Calculations with PBE0@PBE in GPAW provided the minimum direct gaps for the 14 crystals of space group P3m1 that contain arsenic in the following table. Geometries come from an earlier relaxation with PBEsol. No calculation is needed for the mean atomic mass, which is determined by the formula.

<table>
<tr><th>crystal</th><th>mean atomic mass (u)</th><th>minimum direct gap (eV)</th></tr>
<tr><td>Al4Ga4AsP7</td><td>42</td><td>2.74</td></tr>
<tr><td>Ga3AsP2</td><td>58</td><td>2.81</td></tr>
<tr><td>AlTlAsP</td><td>84</td><td>1.34</td></tr>
<tr><td>MgZn2AsP</td><td>52</td><td>2.32</td></tr>
<tr><td>Al3As2P</td><td>44</td><td>3.57</td></tr>
<tr><td>AlGa2AsP2</td><td>51</td><td>2.90</td></tr>
<tr><td>Al3AsP2</td><td>36</td><td>3.94</td></tr>
<tr><td>In3AsP2</td><td>80</td><td>1.54</td></tr>
<tr><td>Ga3AlAs4</td><td>67</td><td>2.04</td></tr>
<tr><td>Y2AsN</td><td>67</td><td>2.70</td></tr>
<tr><td>B3AsP2</td><td>28</td><td>4.16</td></tr>
<tr><td>GaInAsP</td><td>73</td><td>1.74</td></tr>
<tr><td>Ga3As2P</td><td>65</td><td>2.32</td></tr>
<tr><td>Ga3AsN4</td><td>43</td><td>1.79</td></tr>
</table>

At 4.16 eV, the minimum direct gap of B3AsP2 is the largest in the table, while AlTlAsP has the smallest, 1.34 eV. In general, a higher mean atomic mass goes with a smaller minimum direct gap in this table, though not in every case. Compared with Ga3AsN4, Ga3AsP2 has the higher mean atomic mass (58 u against 43 u), but its minimum direct gap, 2.81 eV, is larger than the 1.79 eV of Ga3AsN4. Likewise, the pair of Al3As2P and Al4Ga4AsP7 does not follow the pattern, since Al3As2P has the higher mean atomic mass (44 u against 42 u) while its minimum direct gap (3.57 eV) is larger than that of Al4Ga4AsP7 (2.74 eV). Replacing one element by the next heavier member of its group lowers the minimum direct gap each time: B3AsP2 4.16 eV, Al3AsP2 3.94 eV, Ga3AsP2 2.81 eV, In3AsP2 1.54 eV.